# Results for crystals of two elements: density and volume per atom

Calculated with BLYP+D3(BJ) in VASP, the density and volume per atom of 8 crystals of two elements are collected in the table below. The mean atomic mass column is derived from each formula rather than computed.

```
crystal    structure  density (g/cm³)  mean atomic mass (u)  volume per atom (Å³)
MoS2        P6_3/mmc              5.1                    53                  17.3
BAs      zinc blende              5.2                    43                  13.7
GaAs     zinc blende              5.2                    72                  23.0
NbAs          I4_1md              8.1                    84                  17.2
BiTe       rock salt              8.4                   168                  33.4
NbTe         WC type              8.7                   110                  21.0
HgTe            Cmcm              9.5                   164                  28.8
HgTe       rock salt              9.6                   164                  28.2
```

At 9.6 g/cm³, the density of HgTe (rock salt) is the highest in the set, and at 5.1 g/cm³, that of MoS2 is the lowest. Crystals with a higher density mostly have a higher mean atomic mass as well. The tendency fails for HgTe (Cmcm) and BiTe. Although HgTe (Cmcm) has the higher density, 9.5 g/cm³ against 8.4 g/cm³, its mean atomic mass of 164 u is lower than the 168 u of BiTe. The lower density of BiTe comes from its larger volume per atom, 33.4 Å³ compared with 28.8 Å³ for HgTe (Cmcm). This more than offsets its heavier atoms, because density is mass over volume per atom. A mean density of 9.1 g/cm³ holds for the 4 crystals that contain tellurium. The remaining ones average 5.9 g/cm³.